## Point defects in crystals that contain ruthenium: defect formation energy, outward shift of the neighbours and maximum shift of a host atom

The defect formation energy, outward shift of the neighbours and maximum shift of a host atom shown here were calculated for 15 point defects in crystals that contain ruthenium with UPET at the PET-MAD-S 1.6 level.

| crystal | crystal structure | defect | defect formation energy (eV) | mean outward shift of neighbours (Å) | max. shift of a host atom (Å) |
|---|---|---|---|---|---|
| IrRu | P4/mmm | Ru vacancy, cell of 31 atoms | 1.694 | -0.008 | 0.0 |
| Al2RhRu | P4/mmm | Ru vacancy, cell of 31 atoms | 1.634 | -0.008 | 0.0 |
| NbAlRu2 | Heusler | Nb-on-Ru antisite, cell of 32 atoms | 2.359 | 0.031 | 0.0 |
| Ti4TaNbRu6 | I4mm | Ta-on-Ru antisite (next to 2 Nb and 6 Ti), cell of 24 atoms | 1.337 | -0.004 | 0.0 |
| TaRu3 | Cu3Au type | Ru vacancy, cell of 31 atoms | 1.874 | -0.019 | 0.0 |
| Al3CoRhRu | Amm2 | Al vacancy (next to 2 Co, 4 Rh and 2 Ru), cell of 23 atoms | 3.939 | -0.014 | 0.0 |
| TiRu | CsCl type | Ru-on-Ti antisite, cell of 32 atoms | 4.216 | 0.035 | 0.1 |
| RuMoN2 | P6_3/mmc | Ru vacancy, cell of 31 atoms | -3.331 | 0.029 | 0.1 |
| RuB2 | Pmmn | Ru vacancy, cell of 23 atoms | 4.711 | -0.058 | 0.1 |
| AlRhRu | I4mm | Rh vacancy, cell of 26 atoms | 1.877 | -0.013 | 0.1 |
| Al2CuRu | P4/mmm | Ru-on-Cu antisite, cell of 32 atoms | -1.011 | -0.016 | 0.1 |
| Al2Cu3Ru3 | R-3m | Cu vacancy (next to 2 Cu and 6 Ru), cell of 31 atoms | 1.142 | -0.099 | 0.2 |
| RuAsP | Pmn2_1 | As-on-Ru antisite, cell of 24 atoms | 3.622 | 0.115 | 0.2 |
| Al4RuOs | C2/m | Al vacancy (next to 9 Al, 3 Os and 2 Ru), cell of 35 atoms | 2.106 | -0.041 | 0.3 |
| LaAlRu | Imma | Al-on-Ru antisite, +2.25% biaxial strain in the (001) plane, cell of 24 atoms | 0.421 | 0.084 | 0.3 |

Compared crystal by crystal, defect formation energy and outward shift of the neighbours follow no recognizable pattern. At 0.115 Å, the outward shift of the neighbours of the As-on-Ru antisite in RuAsP is the largest in the table. At -0.099 Å, that of the Cu vacancy in Al2Cu3Ru3 is the smallest. The energies refer to neutral defects and to atoms taken from or returned to the pure elements.